# Crystals that contain arsenic: calculated mean nearest-neighbour distance, band gap and minimum optical phonon frequency

For each of 9 crystals that contain arsenic, the mean nearest-neighbour distance, band gap and minimum optical phonon frequency were calculated using PW91 as implemented in GPAW 26.7.0, and the results are collected in the following table.

| crystal | structure | mean nearest-neighbour distance (Å) | band gap (eV) | min. optical phonon at Γ (cm⁻¹) |
|---|---|---|---|---|
| GaInAsP | P3m1 | 2.51 | 0.0 | 53.86 |
| In2AsP | P-4m2 | 2.61 | 0.0 | 54.27 |
| GaInAs2 | P-4m2 | 2.55 | 0.0 | 56.81 |
| AlBAs2 | R3m | 2.20 | 0.5 | 90.26 |
| Ga3As2P | Imm2 | 2.43 | 0.5 | 75.72 |
| Ga2AsP | R3m | 2.42 | 0.6 | 68.20 |
| Al4SbAs3 | P-43m | 2.52 | 0.8 | 83.09 |
| BAs | wurtzite | 2.08 | 1.2 | 133.61 |
| Al2AsP | R3m | 2.41 | 1.4 | 90.86 |

The mean nearest-neighbour distance ranges from 2.08 Å for BAs to 2.61 Å for In2AsP. Crystals with a larger mean nearest-neighbour distance generally have a lower minimum optical phonon frequency, although the trend is not without exceptions.

The trend does not hold for GaInAs2 and GaInAsP. The mean nearest-neighbour distance is larger for GaInAs2 (2.55 Å) than for GaInAsP (2.51 Å), but the minimum optical phonon frequency of GaInAs2, 56.81 cm⁻¹, is higher than the 53.86 cm⁻¹ of GaInAsP. Another such case involves Al4SbAs3 and Ga2AsP. Here Al4SbAs3 has the larger mean nearest-neighbour distance (2.52 Å versus 2.42 Å), whereas its minimum optical phonon frequency (83.09 cm⁻¹) is higher than that of Ga2AsP (68.20 cm⁻¹).